# Crystals that contain vanadium compared by minimum optical phonon frequency and net spin moment per atom

The rows hold 12 crystals that contain vanadium. Their minimum optical phonon frequency and net spin moment per atom are calculated values, obtained with PBEsol in VASP 6.6.1.

\begin{tabular}{lrr}
\hline
crystal & min. optical phonon at Γ (cm⁻¹) & net moment per atom (μB) \\
\hline
Sr2VReO6 (Fm-3m) & 81.2 & 0.00 \\
Hf3VN4 (P4/mmm) & 95.0 & 0.14 \\
TiVCN (P3m1) & 258.7 & 0.15 \\
BaNaVF6 (P312) & 36.7 & 0.22 \\
HfVFe2 (Heusler) & 209.4 & 0.23 \\
VC (WC type) & 515.2 & 0.27 \\
TaVO4 (I-4m2) & 98.5 & 0.32 \\
VGaPt2 (Heusler) & 49.9 & 0.43 \\
KVF3 (cubic perovskite) & 107.0 & 0.60 \\
VAu3 (Cu3Au type) & 81.7 & 0.85 \\
TiVSi (half-Heusler) & 176.0 & 1.11 \\
VCrSe2 (P-3m1) & 171.3 & 1.24 \\
\hline
\end{tabular}

The minimum optical phonon frequency does not follow the net spin moment per atom in any clear way.